### Calculated density of states near the Fermi level, mean nearest-neighbour distance, surface energy and work function of films that contain silicon

Below are the density of states near the Fermi level, mean nearest-neighbour distance, surface energy and work function of 6 films that contain silicon. All values were calculated with PBEsol, using VASP 6.6.1.

```
crystal          crystal structure    film  DOS within 0.2 eV of the Fermi level (states/eV per atom)  mean nearest-neighbour distance (Å)  surface energy (J/m²)  work function (eV)
CoNi2PtSi4(001)             P2_1/m   7.7 Å                                                        0.5                                 2.30                   1.83                5.15
Si7C(11-20)                    R3m   9.1 Å                                                        0.3                                 2.16                   1.08                4.95
NiSi(110)                     Pmmn  11.0 Å                                                        0.2                                 2.31                   1.14                4.84
WMo3Si8(010)                  Immm   3.9 Å                                                        1.1                                 2.49                   2.61                4.45
Ta2WMoSi8(010)                Cmm2  12.0 Å                                                        0.5                                 2.54                   2.42                4.33
TiVSi4(110)                   F222   4.0 Å                                                        0.7                                 2.48                   2.11                4.03
```

The surface energy ranges from 1.08 J/m² for Si7C(11-20) to 2.61 J/m² for WMo3Si8(010). The mean nearest-neighbour distance and the surface energy tend to rise together. NiSi(110) and CoNi2PtSi4(001) run against this tendency. NiSi(110) has the larger mean nearest-neighbour distance, 2.31 Å against 2.30 Å, but its surface energy, 1.14 J/m², is lower than the 1.83 J/m² of CoNi2PtSi4(001). The mean nearest-neighbour distance is almost equal for CoNi2PtSi4(001) and NiSi(110), at 2.30 Å and 2.31 Å. Their surface energy differs clearly: 1.83 J/m² against 1.14 J/m².